Crystals that contain niobium compared by bulk modulus, elastic constant C44, transverse speed of sound and elastic constant C33

Calculations with PET-MAD-S 1.6 in UPET supplied the bulk modulus, elastic constant C44, transverse speed of sound and elastic constant C33 shown for the 14 crystals that contain niobium in this table.

```
crystal    structure  bulk modulus (GPa)  C44 (GPa)  transverse speed of sound (km/s)  C33 (GPa)
Nb2Mo2CN3       P3m1               262.0        203                              4.64     571.02
Ta6NbC7         R-3m               248.9        203                              3.20     360.74
HfTa2NbC4        R3m               250.3        203                              3.54     385.26
TaNb4VN6       P-62m               269.3        200                              4.77     669.95
Ta2Nb2WC5       R-3m               254.8        196                              3.38     378.54
TaNb2C3        P-3m1               237.8        184                              3.62     352.88
TiNbSi2         R-3m               133.0        108                              3.27     163.29
Nb3VC2N2       P-6m2               220.7         86                              3.64     560.54
Ti3NbN4       P4/mmm               264.4         84                              4.57     576.00
ZrHfNbN3        I4mm               224.8         69                              3.45     439.13
Nb3S4         P6_3/m                85.4         64                              3.26     171.33
NbRuGe         P-6m2               189.7         45                              2.55     319.14
LiNbP2          R-3m                66.5         31                              2.90      85.95
NbGaBr6          R-3                 9.9          7                              1.21      18.91
```

Crystals with a higher bulk modulus tend to have a higher elastic constant C33 as well, though the trend is not strict. Among the crystals that break the pattern are Ta6NbC7 and Nb3VC2N2, where a higher bulk modulus for Ta6NbC7 (248.9 GPa against 220.7 GPa) goes with a lower elastic constant C33 (360.74 GPa against 560.54 GPa). Ta2Nb2WC5 and ZrHfNbN3 likewise run against the tendency, since Ta2Nb2WC5 combines the higher bulk modulus of the two, 254.8 GPa versus 224.8 GPa, with an elastic constant C33 of 378.54 GPa that is lower than the 439.13 GPa found for ZrHfNbN3. Of the crystals in the table, TaNb4VN6 has the highest bulk modulus, at 269.3 GPa, and NbGaBr6 has the lowest, at 9.9 GPa.